### Crystals that contain magnesium: mean nearest-neighbour distance, density and band gap

I ran 12 crystals that contain magnesium through VASP at the MS-B86bl level. The table gives their mean nearest-neighbour distance, density and band gap.

| crystal | mean nearest-neighbour distance (Å) | density (g/cm³) | band gap (eV) |
|---|---|---|---|
| MgZr3 (I4/mmm) | 3.141 | 5.49 | 0.0 |
| MgTe (rock salt) | 2.988 | 4.73 | 0.8 |
| Mg3Te2Se (Immm) | 2.850 | 4.55 | 0.8 |
| MgSe (rock salt) | 2.755 | 4.10 | 2.3 |
| GdMg2Pt9 (R-3m) | 2.725 | 15.66 | 0.0 |
| MgAuAs (P6_3mc) | 2.699 | 8.50 | 0.0 |
| MgSiAs2 (I-42d) | 2.441 | 3.51 | 1.5 |
| SrMgO2 (P4/mmm) | 2.426 | 4.14 | 2.2 |
| MgGeP2 (I-42d) | 2.395 | 2.94 | 1.8 |
| MgCd2O3 (P3m1) | 2.104 | 5.37 | 0.5 |
| MgHg2O3 (P3m1) | 2.102 | 8.23 | 0.0 |
| MgZn2O3 (P3m1) | 1.992 | 4.58 | 1.4 |

MgGeP2 has the lowest density here, 2.94 g/cm³. At the other end is GdMg2Pt9, with 15.66 g/cm³. Band gap and density tend to go opposite ways. Where the band gap is larger, the density is usually lower. MgGeP2 and MgSe are a counterexample. With 2.3 eV against 1.8 eV, MgSe has the larger band gap. But its density is higher: 4.10 g/cm³, against 2.94 g/cm³ for MgGeP2. There is a further exception in SrMgO2 and MgSiAs2. SrMgO2 has the larger band gap (2.2 eV against 1.5 eV), but its density of 4.14 g/cm³ is higher than the 3.51 g/cm³ of MgSiAs2. Look at MgZn2O3 4.58 g/cm³, MgCd2O3 5.37 g/cm³, MgHg2O3 8.23 g/cm³. One element goes down its group, and the density goes up every time.